# Gap between filled and empty levels, maximum shift of a host atom and defect formation energy in a set of point defects in crystals that contain strontium

Using PBE in GPAW, the gap between filled and empty levels, maximum shift of a host atom and defect formation energy were calculated for 7 point defects in crystals that contain strontium, and these values make up the table below.

```
crystal    crystal structure                               defect  gap between filled and empty levels (eV)  max. shift of a host atom (Å)  defect formation energy (eV)
BaSrF4                Pmn2_1         Sr vacancy, cell of 23 atoms                                       0.0                            0.5                         12.64
SrGe2              CdI2 type    Sr interstitial, cell of 28 atoms                                       0.0                            1.6                          3.12
Sr2ZrTiO6               I4/m  Ti-on-Sr antisite, cell of 30 atoms                                       0.0                            0.5                          2.79
SrS                rock salt     H interstitial, cell of 33 atoms                                       0.7                            0.1                          1.94
BaSrH4                P4/mmm          H vacancy, cell of 23 atoms                                       0.0                            0.3                          0.76
SrBr2                   Pnma  Br-on-Sr antisite, cell of 24 atoms                                       0.3                            0.4                          0.76
SrCaTeS                  R3m  Sr-on-Ca antisite, cell of 28 atoms                                       1.6                            0.1                         -0.06
```

In most cases, the crystals with a larger maximum shift of a host atom are the ones whose gap between filled and empty levels is smaller, so the two properties tend to change in opposite directions. An example that breaks the trend is the Br-on-Sr antisite in SrBr2, whose maximum shift of a host atom of 0.4 Å is larger than the 0.3 Å of the H vacancy in BaSrH4, but whose gap between filled and empty levels of 0.3 eV is larger than the 0.0 eV of the H vacancy in BaSrH4.